Calculated longitudinal speed of sound, formation energy and elastic constant C13 for crystals that contain cobalt

We calculated longitudinal speed of sound, formation energy and elastic constant C13 for 13 crystals that contain cobalt. All values come from PET-OMat-S calculations carried out in UPET.

```
crystal                longitudinal speed of sound (km/s)  formation energy (eV/atom)  C13 (GPa)
FeCo3 (P-3m1)                                       4.856                       0.038         56
Co3Ge2S2 (R-3m)                                     5.420                      -0.286         64
AlCoAg (P3m1)                                       4.707                       0.060         66
DyFeCo4 (P-6m2)                                     4.831                      -0.129         94
Fe3Co2Pt3 (P-4m2)                                   4.127                      -0.115         96
TiCo6Si2Ge4 (P-6m2)                                 6.510                      -0.385        104
TiCoRu3Si10 (R3m)                                   6.444                      -0.316        106
Co2Ni3Si10 (R-3m)                                   6.632                      -0.416        110
ZrCo6Si6 (P6/mmm)                                   7.526                      -0.598        111
Nb2CrCo3 (P6_3/mmc)                                 6.102                      -0.153        124
CoPtGe (half-Heusler)                               4.373                      -0.193        124
CoCu3 (I4/mmm)                                      5.010                       0.167        133
Fe5Co4Pd (P4/m)                                     5.283                      -0.015        159
```

Of all the entries, CoCu3 reaches the highest formation energy and ZrCo6Si6 the lowest, with 0.167 eV/atom and -0.598 eV/atom respectively. As a rule, though not without exceptions, the longitudinal speed of sound is lower for crystals whose formation energy is higher. A departure from this pattern is seen for CoCu3 and Fe3Co2Pt3. Their formation energies are 0.167 eV/atom and -0.115 eV/atom, so CoCu3 has the higher formation energy, but the longitudinal speeds of sound are 5.010 km/s and 4.127 km/s, so the longitudinal speed of sound of CoCu3 is higher. Among the 4 crystals that contain silicon, the formation energy averages -0.429 eV/atom. For the remaining crystals, the average is -0.070 eV/atom.